Calculations with PBEsol in the unnamed plane-wave code give the mean nearest-neighbour distance, maximum zone-centre phonon frequency without LO shift and minimum direct gap of the 12 crystals of space group P-3m1 listed here.

```
crystal     mean nearest-neighbour distance (Å)  max. phonon at Γ, no LO shift (cm⁻¹)  minimum direct gap (eV)
K2Al2Sb2O7                                1.961                                979.31                     3.58
YScAl2O6                                  1.920                                812.98                     4.19
Ba3ZrTi2O9                                2.154                                770.57                     2.29
ScAl2GaO6                                 1.902                                750.57                     3.39
Ba3Ti2SnO9                                2.150                                742.18                     2.65
GaInCu2O4                                 1.895                                722.80                     0.99
Hf2GeO6                                   2.099                                591.02                     2.25
LaIn2N3                                   2.407                                521.95                     0.94
As2O3                                     2.120                                481.54                     1.68
Ba2SrF6                                   2.560                                319.09                     6.77
Y2Se3                                     2.821                                205.47                     1.51
Cs3Bi2Br9                                 3.033                                187.60                     2.41
```

Among these crystals, the mean nearest-neighbour distance is largest for Cs3Bi2Br9 and smallest for GaInCu2O4, at 3.033 Å and 1.895 Å respectively. As a rule, a larger mean nearest-neighbour distance goes with a lower maximum zone-centre phonon frequency without LO shift, though the pattern is not strict. K2Al2Sb2O7 and GaInCu2O4 go against this tendency. The mean nearest-neighbour distance of K2Al2Sb2O7 is larger (1.961 Å against 1.895 Å), while its maximum zone-centre phonon frequency without LO shift is higher: 979.31 cm⁻¹ against 722.80 cm⁻¹.